Calculations with optB88-vdW in CP2K 2026.2 gave the ionisation energy, minimum direct gap and electron affinity of the 7 films that contain aluminium shown below.

| crystal | crystal structure | film | ionisation energy (eV) | minimum direct gap (eV) | electron affinity (eV) |
|---|---|---|---|---|---|
| Y2ScAlO6(11-20) | – | 8 Å, O at the surface | 6.45 | 3.69 | 2.80 |
| AlInSbN(11-20) | P3m1 | 3.9 Å | 5.18 | 1.38 | 3.80 |
| Al4SbAs2P(010) | Cm | 8.1 Å | 5.34 | 1.50 | 4.05 |
| InAlSb2(11-20) | P3m1 | 6.7 Å | 5.03 | 0.98 | 4.43 |
| Y6Sc3Al3S4O14(11-20) | – | 8 Å, S at the surface | 7.46 | 2.97 | 4.50 |
| Y6Sc3Al3Se4O14(11-20) | – | 8 Å, Se at the surface | 6.90 | 2.38 | 4.55 |
| AlGaAsN(11-20) | P3m1 | 5.4 Å | 5.34 | 0.74 | 4.92 |

At the two ends of the range in minimum direct gap stand Y2ScAlO6(11-20), with 3.69 eV, and AlGaAsN(11-20), with 0.74 eV. A larger minimum direct gap generally goes with a higher ionisation energy.

Compare AlInSbN(11-20) and AlGaAsN(11-20). The minimum direct gap is larger for AlInSbN(11-20) (1.38 eV) than for AlGaAsN(11-20) (0.74 eV), while the ionisation energy is lower for AlInSbN(11-20) (5.18 eV) than for AlGaAsN(11-20) (5.34 eV). For the 3 entries that contain oxygen, the mean minimum direct gap comes to 3.01 eV. For the rest it is 1.15 eV.